# Defect formation energy and density of states near the Fermi level computed for point defects in crystals that contain palladium

Calculated quantities: defect formation energy and density of states near the Fermi level. Set: 11 point defects in crystals that contain palladium. Method: PBEsol. Program: VASP.

| crystal | crystal structure | defect | defect formation energy (eV) | DOS within 0.4 eV of the Fermi level (states/eV per atom) |
|---|---|---|---|---|
| NiPdSi4 | R-3m | Si-on-Pd antisite, cell of 24 atoms | 1.91 | 0.32 |
| AlPd | CsCl type | Pd-on-Al antisite, cell of 32 atoms | 2.46 | 0.32 |
| SrPd2Ge2 | I4/mmm | Sr interstitial, cell of 26 atoms | 3.31 | 0.42 |
| LaAl3Pd2 | P6/mmm | Pd-on-Al antisite, cell of 36 atoms | 0.01 | 0.52 |
| LiPd | WC type | Pd vacancy, cell of 35 atoms | 1.12 | 0.33 |
| Ni2Pd3PtSi3 | Amm2 | Pd vacancy (site 2 of 2), cell of 35 atoms | 1.81 | 0.25 |
| PdPt3Si3Ge | Pm | Pt-on-Pd antisite, cell of 32 atoms | -0.15 | 0.25 |
| Au3Pd | I4/mmm | Pd vacancy, cell of 31 atoms | 0.61 | 0.33 |
| MnPd | CsCl type | Mn vacancy, cell of 31 atoms | 0.89 | 0.57 |
| Al2Ga2PdGe | R3m | Ga-on-Al antisite (10-fold site), cell of 24 atoms | 0.25 | 0.33 |
| La2ZnPd2Sn | Pc | Pd-on-Sn antisite, cell of 24 atoms | 0.27 | 0.67 |

Defect formation energy ranges from -0.15 eV for the Pt-on-Pd antisite in PdPt3Si3Ge to 3.31 eV for the Sr interstitial in SrPd2Ge2. Defect formation energy and density of states near the Fermi level do not follow each other in any evident way here.

All defects are treated as neutral, with energies given for exchange of atoms with the pure elements.